VASP calculations at the r2SCAN+rVV10 level supplied the minimum direct gaps of the 11 crystals of space group P-3m1 collected here. All geometries had first been relaxed with PBEsol, a different method from the one used here. The mean atomic mass column is read off the formula, not computed in the runs.

```
crystal     minimum direct gap (eV)  mean atomic mass (u)
SrCd2Sb2                      0.420                   111
SrCd2As2                      0.737                    92
SrCd2P2                       1.316                    75
Ba3ZrPb2O9                    1.483                    71
K2BaS2                        3.274                    56
Ce2SnO6                       1.885                    55
Ba3ZrTi2O9                    2.735                    50
ScIn3O6                       1.853                    49
Y2SO2                         3.757                    48
Y2O3                          5.261                    45
Y3ScO6                        3.855                    41
```

As a rule, though not without exceptions, the mean atomic mass is lower where the minimum direct gap is larger. One pair that goes against it is K2BaS2 and ScIn3O6. Although K2BaS2 has the larger minimum direct gap, 3.274 eV compared with 1.853 eV, its mean atomic mass of 56 u is higher than the 49 u of ScIn3O6.

Down a group, the minimum direct gap declines at each step in this series: SrCd2P2 1.316 eV, SrCd2As2 0.737 eV, SrCd2Sb2 0.420 eV. Of all the crystals listed, Y2O3 has the largest minimum direct gap (5.261 eV) and SrCd2Sb2 the smallest minimum direct gap (0.420 eV). Averaged over the 3 crystals that contain yttrium, the minimum direct gap comes to 4.291 eV. For the others it is 1.713 eV.